The table below lists the maximum gap near the Fermi level and change in volume per atom of 9 point defects in crystals that contain oxygen, calculated with PBEsol in the unnamed plane-wave code.

```
crystal       crystal structure                      defect  max. gap near the Fermi level (eV)  change in volume (%)
LiH3C3N3ClO3                R3m  Br-doped, cell of 56 atoms                               4.589                  1.83
SrO2                       Cmcm  Na-doped, cell of 48 atoms                               2.515                 −0.40
CdSO4                    Pmn2_1   H-doped, cell of 24 atoms                               2.460                  2.88
NaLiTaNbO6                   R3  Pb-doped, cell of 40 atoms                               2.377                  2.81
Ta2O5                      Cmmm   W-doped, cell of 28 atoms                               1.937                 −0.62
WO3                     P-42_1m                     8.33% F                               0.785                 −0.02
NbVO5                        Cc                       10% N                               0.686                  1.00
Sr3SiO                     Pnma   S-doped, cell of 40 atoms                               0.514                  3.97
NiO                        R-3m  Si-doped, cell of 64 atoms                               0.203                  1.50
```

No clear relation between the change in volume per atom and the maximum gap near the Fermi level is apparent in these data. Of all entries, S-doped Sr3SiO shows the largest change in volume per atom, 3.97 %, and W-doped Ta2O5 the smallest, −0.62 %.